Films that contain cadmium: minimum direct gap, ionisation energy and mean nearest-neighbour distance

We calculate the minimum direct gap, ionisation energy and mean nearest-neighbour distance of 15 films that contain cadmium with PBEsol, using Quantum ESPRESSO, and collect the results below.

```
crystal           crystal structure    film  minimum direct gap (eV)  ionisation energy (eV)  mean nearest-neighbour distance (Å)
CdSb(010)                      Pbca   8.3 Å                     0.89                    4.47                               2.7799
Mg4CdO5(010)                   Immm   6.5 Å                     2.24                    5.04                               2.1283
CdHg4Te5(100)                 I-4m2   4.6 Å                     1.33                    5.07                               2.7514
Mg2CdO3(010)                   Immm   4.4 Å                     1.76                    5.09                               2.1497
CdAg2SiTe4(100)               I-42m   6.3 Å                     1.50                    5.13                               2.6066
CdSiN2(11-20)                   R3m   7.8 Å                     0.60                    5.20                               1.8194
CdGeN2(11-20)                  P3m1   6.6 Å                     0.26                    5.22                               1.8995
Cd3TeSe2(10-10)              P6_3mc   3.8 Å                     1.50                    5.34                               2.6036
MgCd4Te3Se2(100)              I-4m2   9.0 Å                     1.38                    5.36                               2.6696
Cd2TeSe(11-20)                  R3m   4.5 Å                     1.91                    5.54                               2.6182
Cd3SeS2(010)                   Imm2  12.6 Å                     1.21                    5.77                               2.5049
ZnCdO2(11-20)                  P3m1   6.8 Å                     0.91                    5.88                               1.9647
Zn2Cd3S5(010)                    Cm   7.9 Å                     1.87                    6.00                               2.3566
CdSnO3(11-20)                   R-3   8.2 Å                     1.23                    6.90                               2.0664
CaCdF4(100)                    C2/m  18.7 Å                     4.30                    8.06                               2.3278
```

The mean nearest-neighbour distance gives no useful indication of the minimum direct gap here. With a mean nearest-neighbour distance of 2.3566 Å for Zn2Cd3S5(010) and 2.3278 Å for CaCdF4(100), the two match closely, yet their minimum direct gaps differ clearly: 1.87 eV against 4.30 eV.